For 10 point defects in crystals that contain iron I computed the maximum atomic spin moment, change in volume per atom and distance to the site's neighbours with PBEsol in the unnamed code, and the results are collected in the table below.

| crystal | crystal structure | defect | max. spin moment of an atom (μB) | change in volume (%) | mean distance to neighbours (Å) |
|---|---|---|---|---|---|
| TiFe2BiO6 | R3 | Pb-doped, cell of 40 atoms | 3.59 | 6.34 | 2.5536 |
| Ti2MnFeO6 | R3 | Sn-doped, cell of 40 atoms | 3.83 | 1.85 | 2.0775 |
| BiFeO3 | R3c | Ag-doped, cell of 40 atoms | 3.54 | 1.68 | 2.2340 |
| FeAs2 | Pnnm | Mn-doped, cell of 24 atoms | 1.08 | 0.59 | 2.3661 |
| HfFe2 | cubic Laves | 25% Zr | 1.75 | 0.40 | 2.8940 |
| Fe7Co4Ni3 | P4/mmm | 7.14% Zn | 2.75 | 0.30 | 2.6043 |
| Mn3Fe3Co2 | P-4m2 | 16.7% Ni | 2.56 | 0.28 | 2.4469 |
| AlInFe2Co4 | R-3m | 25% Cr | 2.74 | 0.08 | 2.6613 |
| Ga4FeCo3 | P4/mmm | 6.25% Al | 0.20 | -0.09 | 2.4732 |
| Fe2B | I4/mcm | 12.5% C | 1.66 | -0.39 | 2.1161 |

There is a general tendency for the change in volume per atom to be larger where the maximum atomic spin moment is larger, with some exceptions. The trend breaks for AlInFe2Co4 with 25% Cr relative to Mn-doped FeAs2, where a larger maximum atomic spin moment (2.74 μB rather than 1.08 μB) comes with a change in volume per atom that is smaller, namely 0.08 % rather than 0.59 %. The maximum atomic spin moment spans from 0.20 μB for Ga4FeCo3 with 6.25% Al up to 3.83 μB for Sn-doped Ti2MnFeO6. Pb-doped TiFe2BiO6 and Ag-doped BiFeO3 have nearly the same maximum atomic spin moment (3.59 μB and 3.54 μB), yet their change in volume per atom differs clearly, at 6.34 % and 1.68 %. Averaged over the 3 entries that contain oxygen, the maximum atomic spin moment is 3.65 μB, while the remaining crystals average 1.82 μB.